Ionisation energy, electron affinity and minimum direct gap of films that contain nitrogen

The table gives calculated values for 10 films that contain nitrogen. It shows the ionisation energy, electron affinity and minimum direct gap. We used LDA in SIESTA for all of them. Before these calculations, the structures had been relaxed with a different method, PBE.

```
crystal	crystal structure	film	ionisation energy (eV)	electron affinity (eV)	minimum direct gap (eV)
GaAlN2(11-20)	R3m	6.3 Å	6.015	4.0	2.12
Ga3InN4(010)	Cm	8.3 Å	5.777	4.7	1.04
Sc2AlN3(10-10)	P-3m1	5.4 Å	5.119	3.4	1.74
GaIn2N3(100)	Cmc2_1	5.2 Å	5.089	4.9	0.18
ScGaN2(11-20)	P3m1	8.4 Å	4.439	2.6	1.85
Mg3PN(100)	Pnma	5.9 Å	3.883	2.5	1.49
CaHfPN(11-20)	R3m	7.0 Å	3.806	3.0	0.98
Sc4AlN5(110)	I4/mmm	6.7 Å	3.689	3.3	0.42
Y2ScInN4(100)	I4/mmm	4.8 Å	3.412	3.0	0.45
Y2Sc3AlN6(010)	C2/m	9.7 Å	2.723	2.0	0.96
```

In most cases, a higher ionisation energy goes with a larger electron affinity. There may be exceptions. ScGaN2(11-20) and Sc4AlN5(110) go against this trend. The ionisation energy of ScGaN2(11-20) is higher (4.439 eV against 3.689 eV). But its electron affinity is smaller (2.6 eV against 3.3 eV). Mg3PN(100) and Y2ScInN4(100) are also an exception. Mg3PN(100) has the higher ionisation energy (3.883 eV against 3.412 eV), but its electron affinity is smaller (2.5 eV against 3.0 eV). Sc2AlN3(10-10) and GaIn2N3(100) have almost the same ionisation energy, 5.119 eV and 5.089 eV. But their electron affinity is clearly different: 3.4 eV for Sc2AlN3(10-10) and 4.9 eV for GaIn2N3(100). We split the table into two groups. The 3 crystals that contain indium have a mean electron affinity of 4.2 eV. The others average 3.0 eV.